The table below lists the minimum direct gaps of 7 crystals of space group I4/mmm, calculated with RPBE in GPAW. The crystal structures were relaxed beforehand with a different method, PBEsol. The mean atomic mass in the table is not a result of the calculations. It follows directly from the formula. Calculations of this kind don't show whether all of these crystals can be made, and some of them exist only on paper.

```
crystal	minimum direct gap (eV)	mean atomic mass (u)
HgPb2Cl6	2.11	91.97
Sr2TiI2N2	0.55	72.13
Ta2O5	1.73	63.13
Sr2TiBr2N2	0.49	58.70
Sr2ZnN2	0.92	53.73
Sr2TiN2Cl2	0.45	46.00
Sr2TiN2F2	0.51	41.30
```

Crystals with a higher mean atomic mass mostly have a larger minimum direct gap as well. Compare Sr2TiI2N2 and Ta2O5: the mean atomic mass is higher for Sr2TiI2N2 (72.13 u, against 63.13 u), but the minimum direct gap is smaller (0.55 eV, against 1.73 eV). The smallest minimum direct gap belongs to Sr2TiN2Cl2, at 0.45 eV. The largest belongs to HgPb2Cl6, at 2.11 eV.